# Results for crystals with the rutile structure: band gap, volume per atom and lattice parameter c

Listed below are 13 crystals with the rutile structure together with their band gap, volume per atom and lattice parameter c. These values were obtained from r2SCAN+rVV10 calculations in VASP.

```
crystal,band gap (eV),volume per atom (Å³),c (Å)
MgSi2,0.0,24.24,5.459
SnO2,1.8,12.07,3.207
NiO2,0.0,8.68,2.875
MgC2,2.8,12.59,4.899
TiSe2,0.0,22.53,3.563
Te2C,0.8,35.92,4.590
RuO2,0.0,10.35,3.111
MgGe2,0.0,25.08,5.384
SiO2,6.5,7.76,2.673
NbO2,0.0,11.71,2.885
VO2,0.0,9.70,2.832
TiO2,2.2,10.39,2.959
CS2,3.1,26.13,5.773
```

The largest volume per atom in the table belongs to Te2C (35.92 Å³). The smallest belongs to SiO2 (7.76 Å³). In general, crystals with a larger volume per atom also have a larger lattice parameter c, although the relation is not strict.

One exception is Te2C, compared with MgSi2. Although the volume per atom of Te2C is larger (35.92 Å³ against 24.24 Å³), its lattice parameter c (4.590 Å) is smaller than that of MgSi2 (5.459 Å). The comparison of NbO2 with RuO2 also runs counter to the tendency, since NbO2 has a larger volume per atom than RuO2, 11.71 Å³ against 10.35 Å³, but its lattice parameter c of 2.885 Å is smaller than the 3.111 Å found for RuO2.